The 18 films that contain strontium in the table below were calculated with PBE in VASP, and for each we give the ionisation energy, band gap and electron affinity.

```
crystal               crystal structure                     film  ionisation energy (eV)  band gap (eV)  electron affinity (eV)
SrSb2O6(11-20)                    P-31m                   10.7 Å                   7.103            2.0                    5.13
Sr3Cd3Ge3Te8Se4(100)                  –  13 Å, Se at the surface                   5.391            0.7                    4.66
Sr2TiSnO6(100)                   P4/mbm                   11.3 Å                   6.188            2.3                    3.92
SrCuP(11-20)                   P6_3/mmc                    6.2 Å                   3.711            0.4                    3.33
SrSnO3(001)                        Pnma                    5.8 Å                   5.229            1.9                    3.32
SrMoO4(001)                      I4_1/a                    6.1 Å                   7.088            3.8                    3.28
SrAuBi(11-20)                  P6_3/mmc                    4.9 Å                   3.858            0.7                    3.12
SrIn2P2(11-20)                 P6_3/mmc                    4.1 Å                   3.693            0.7                    2.98
Sr2ZrSnO6(100)                     I4/m                    5.8 Å                   5.378            3.0                    2.42
Sr4Sb2O(100)                     I4/mmm                    5.0 Å                   3.066            0.8                    2.28
Sr2ZrHfO6(100)                     I4/m                    8.7 Å                   5.853            3.6                    2.24
BaSrZr2O6(100)                    I-42m                    8.8 Å                   5.722            3.6                    2.15
Sr2IBrCl2(11-20)                    R3m                    7.2 Å                   5.779            3.7                    2.12
NaSrP(10-10)                      P-62m                   20.0 Å                   2.679            0.6                    2.07
SrCaSi(100)                        Pnma                    8.1 Å                   2.214            0.2                    2.04
Sr2SO(11-20)                       R-3m                    7.9 Å                   4.197            2.2                    1.97
SrO(001)                      rock salt                    7.8 Å                   3.580            2.3                    1.26
Sr2PdO3(100)                       Immm                    3.6 Å                   1.654            0.4                    1.26
```

Looking at the band gap, the largest value belongs to SrMoO4(001) (3.8 eV) and the smallest to SrCaSi(100) (0.2 eV). Broadly, where the ionisation energy is higher, the band gap is larger too. The trend does not hold for Sr3Cd3Ge3Te8Se4(100) and SrO(001). Although the ionisation energy of Sr3Cd3Ge3Te8Se4(100) is higher (5.391 eV versus 3.580 eV), its band gap (0.7 eV) is smaller than that of SrO(001) (2.3 eV).